Results for crystals that contain nickel: density and mean nearest-neighbour distance

We look at 9 crystals that contain nickel in this table. The density and mean nearest-neighbour distance were calculated with MACE-MPA-0, using MACE. The mean atomic mass is listed for comparison. It is worked out from the formula alone.

| crystal | structure | mean atomic mass (u) | density (g/cm³) | mean nearest-neighbour distance (Å) |
|---|---|---|---|---|
| Ti3Ni3Si2Ge | P-62m | 49.83 | 6.119 | 2.43 |
| V6NiSi | P-4m2 | 49.05 | 6.463 | 2.38 |
| Ni3Si2Ge | Pmmn | 50.81 | 6.973 | 2.37 |
| NiC | rock salt | 35.35 | 7.010 | 2.03 |
| Ni2SiGe | P2_1/m | 54.53 | 7.022 | 2.31 |
| Ni3PtSi4 | P2_1 | 60.44 | 7.737 | 2.32 |
| Mn3Ga2InNi6 | P-3m1 | 64.27 | 8.279 | 2.49 |
| GdNi | Cmcm | 107.97 | 8.655 | 2.74 |
| Al2Ni7Pb2 | P-6m2 | 79.93 | 9.305 | 2.44 |

Of all crystals here, Al2Ni7Pb2 has the highest density: 9.305 g/cm³. Ti3Ni3Si2Ge has the lowest density: 6.119 g/cm³. Compare the mean atomic mass with the density. On the whole, a higher mean atomic mass comes with a higher density. The tendency does not always hold. For Ti3Ni3Si2Ge the mean atomic mass is 49.83 u, for NiC it is 35.35 u. The density of Ti3Ni3Si2Ge is 6.119 g/cm³, which is lower than the 7.010 g/cm³ of NiC. Although Ti3Ni3Si2Ge has the heavier atoms, NiC is denser. What decides it is the volume per atom, 13.5 Å³ in Ti3Ni3Si2Ge against 8.4 Å³ in NiC. The mean density is 6.863 g/cm³ for the 5 crystals that contain silicon. It is 8.312 g/cm³ for all the others.